Crystals of space group F222 and their bulk modulus, minimum optical phonon frequency, mean nearest-neighbour distance and Young's modulus

The table below lists the bulk modulus, minimum optical phonon frequency, mean nearest-neighbour distance and Young's modulus of 17 crystals of space group F222. All values were calculated with MACE-MPA-0 in MACE 0.3.16.

```
crystal     bulk modulus (GPa)  min. optical phonon at Γ (cm⁻¹)  mean nearest-neighbour distance (Å)  Young's modulus (GPa)
Si3GeSn2                  71.5                             35.4                               2.6649                   48.0
ScVGe4                   118.5                             73.2                               2.6816                  181.5
ScTaGe4                  139.3                             77.2                               2.7067                  205.7
ScVSi4                   140.9                            145.1                               2.5510                  221.6
HfTiSi4                  153.7                            137.5                               2.6012                  235.7
TiVSi4                   154.6                            187.8                               2.5013                  259.9
TiNbGe4                  156.3                            102.2                               2.6644                  253.9
TiNbSi2Ge2               171.9                            127.0                               2.6100                  285.6
ZrWSi4                   175.4                            117.3                               2.5924                  267.5
ZrMoSi4                  179.1                            139.9                               2.6005                  260.4
TiNbSi4                  182.8                            183.4                               2.5681                  299.5
SrYCo4C4                 182.8                             77.9                               2.0787                  164.0
HfMoSi4                  186.1                            123.9                               2.5985                  266.6
HfWSi4                   186.8                            101.0                               2.5892                  278.6
TiWSi4                   214.9                            149.4                               2.5263                  353.0
VMoSi4                   217.3                            174.3                               2.4978                  381.0
VWSi4                    245.2                            155.8                               2.5035                  400.6
```

On the whole, the bulk modulus decreased as the mean nearest-neighbour distance increased, so that crystals with a larger mean nearest-neighbour distance mostly had a lower bulk modulus. This did not hold for HfMoSi4 and TiVSi4. The mean nearest-neighbour distance of HfMoSi4, 2.5985 Å, exceeded that of TiVSi4, 2.5013 Å, but the bulk modulus of HfMoSi4 was higher, at 186.1 GPa against 154.6 GPa.

The largest mean nearest-neighbour distance in the table was found for ScTaGe4 (2.7067 Å), the smallest for SrYCo4C4 (2.0787 Å). The series TiWSi4 2.5263 Å, ZrWSi4 2.5924 Å, HfWSi4 2.5892 Å gave a mean nearest-neighbour distance that did not vary monotonically down the group.